**Crystals of space group Cmcm: bulk modulus, volume per atom and Young's modulus**

The data cover 18 crystals of space group Cmcm. For each one the table gives the bulk modulus, volume per atom and Young's modulus. We calculated them with PET-OMat-S, using UPET 0.3.1.

| crystal | bulk modulus (GPa) | volume per atom (Å³) | Young's modulus (GPa) |
|---|---|---|---|
| NiB | 258.17 | 8.024 | 278 |
| Ti3Co2Si3 | 165.77 | 13.629 | 222 |
| Pt3Si2 | 202.94 | 15.228 | 191 |
| YMn2GeC | 135.48 | 14.298 | 179 |
| Fe2CoNi | 179.29 | 11.440 | 163 |
| FeAsO4 | 84.63 | 12.184 | 130 |
| Si3Sn | 69.12 | 23.701 | 109 |
| NaMgVO4 | 82.27 | 12.442 | 107 |
| MgCdCuO3 | 107.48 | 12.659 | 95 |
| Hf2Ag | 103.91 | 20.352 | 94 |
| ThIr | 129.09 | 23.741 | 86 |
| Ge3Pb | 45.12 | 28.522 | 62 |
| Li2In | 27.78 | 18.715 | 51 |
| BaCdSeO | 44.62 | 24.114 | 48 |
| K2LiP | 18.44 | 29.038 | 27 |
| K4As3 | 16.09 | 34.193 | 26 |
| K2LiAs | 15.98 | 31.116 | 21 |
| Na9Pb4 | 15.56 | 30.536 | 18 |

Sorting by Young's modulus roughly reverses the order by volume per atom. Crystals with a higher Young's modulus mostly have a smaller volume per atom. One exception is Pt3Si2. It has a higher Young's modulus than NaMgVO4 (191 GPa against 107 GPa), but its volume per atom is larger (15.228 Å³ against 12.442 Å³). Ti3Co2Si3 and Fe2CoNi also break the trend. Young's modulus: 222 GPa for Ti3Co2Si3, 163 GPa for Fe2CoNi. Volume per atom: 13.629 Å³ for Ti3Co2Si3, 11.440 Å³ for Fe2CoNi. So Ti3Co2Si3 has the higher Young's modulus but the larger volume per atom. Of the crystals listed, 3 contain potassium. On average their volume per atom is 31.449 Å³. The other crystals average 17.972 Å³.